Distance to the site's neighbours and substitution energy for a set of aluminium-doped crystals that contain copper

This table lists the distance to the site's neighbours and substitution energy of 9 aluminium-doped crystals that contain copper, which I calculated with PBEsol in the unnamed plane-wave code.

```
crystal     crystal structure                      defect  mean distance to neighbours (Å)  substitution energy (eV)
BaCu3O4                  Cmmm  Al-doped, cell of 32 atoms                             1.81                    -4.442
InCuO2                   R-3m  Al-doped, cell of 28 atoms                             1.95                    -3.347
Ga3InCu4O8               P2/m  Al-doped, cell of 32 atoms                             1.96                    -2.689
CuIrGeS4                 Imma  Al-doped, cell of 28 atoms                             2.39                    -1.267
CdCu2SnSe4              I-42m  Al-doped, cell of 32 atoms                             2.42                    -1.051
GaCuSe2                  P3m1  Al-doped, cell of 36 atoms                             2.45                    -0.492
CoCuSi2                Pmc2_1  Al-doped, cell of 32 atoms                             2.50                     2.532
NiCu                   P4/mmm  Al-doped, cell of 32 atoms                             2.50                    -1.639
InCuTe2                 I-42d  Al-doped, cell of 32 atoms                             2.66                    -0.227
```

I see a tendency for crystals with a higher substitution energy to have a larger distance to the site's neighbours too, with some exceptions. Al-doped CdCu2SnSe4 has a higher substitution energy than Al-doped NiCu (-1.051 eV against -1.639 eV), yet its distance to the site's neighbours is smaller (2.42 Å against 2.50 Å). I find the highest substitution energy for Al-doped CoCuSi2 (2.532 eV) and the lowest substitution energy for Al-doped BaCu3O4 (-4.442 eV).

For the defects, the charge is zero and the reference for exchanged atoms is the pure elements.